MACE 0.3.16 was used with MACE-MPA-0 for all entries. The table holds mean nearest-neighbour distance and surface energy. It covers 10 films with (001) faces that contain oxygen.

```
crystal         crystal structure    film  mean nearest-neighbour distance (Å)  surface energy (J/m²)
KNa2AuO2(001)                Pnnm   5.9 Å                                2.213                  0.599
LiInO2(001)              I4_1/amd   4.8 Å                                2.178                  0.757
Sr2VO4(001)                I4/mmm  12.8 Å                                2.124                  0.574
SrZrO3(001)                  Pnma   5.8 Å                                2.118                  0.952
NiO(001)                rock salt   4.2 Å                                2.029                  1.477
MgNb2O5(001)                 Cmcm   4.9 Å                                1.896                  0.693
TiRuO4(001)                P2_1/c   9.7 Å                                1.893                  1.052
Li2CrO3(001)                 C2/c   4.7 Å                                1.849                  0.983
AlGaO3(001)                  C2/m  11.1 Å                                1.805                  1.047
NaScSi2O6(001)               C2/c   7.7 Å                                1.733                  1.298
```

Among these crystals, KNa2AuO2(001) has the largest mean nearest-neighbour distance. NaScSi2O6(001) has the smallest one. There is an inverse trend here. Where the surface energy is higher, the mean nearest-neighbour distance is mostly smaller. Not every pair fits. NiO(001) has the higher surface energy, 1.477 J/m² compared with 0.983 J/m² for Li2CrO3(001). Its mean nearest-neighbour distance, 2.029 Å, is larger than the 1.849 Å of Li2CrO3(001). SrZrO3(001) and MgNb2O5(001) likewise go against the tendency. The surface energy of SrZrO3(001) is 0.952 J/m², and that of MgNb2O5(001) is 0.693 J/m². The higher surface energy belongs to SrZrO3(001). Even so, SrZrO3(001) has the larger mean nearest-neighbour distance. Its value is 2.118 Å, compared with 1.896 Å for MgNb2O5(001).